For this exercise we took 9 crystals of two elements and calculated their minimum direct gaps with r2SCANh, using the unnamed plane-wave code. The results are in the table. The structures used here came from an earlier relaxation with rVV10. We did not calculate the mean atomic mass. It came straight from the formula of each crystal.

```
crystal	structure	mean atomic mass (u)	minimum direct gap (eV)
WTe2	P6_3/mmc	146.35	1.457
WSe2	P6_3/mmc	113.93	2.026
MoO3	P2_1/m	35.99	3.808
MoO3	P2_1/c	35.99	2.700
MoO3	Pnma	35.99	3.798
BN	Fmm2	12.41	5.879
BN	wurtzite	12.41	9.711
BN	P-6m2	12.41	5.801
BN	rock salt	12.41	7.171
```

The minimum direct gap and the mean atomic mass tended to move in opposite directions. Crystals whose minimum direct gap was larger mostly had a mean atomic mass that was lower. The largest minimum direct gap in the table belonged to BN (wurtzite), with 9.711 eV, and the smallest to WTe2, with 1.457 eV. We split the table into two groups. The 4 crystals that contain boron had a mean minimum direct gap of 7.141 eV, and the rest had a mean of 2.758 eV.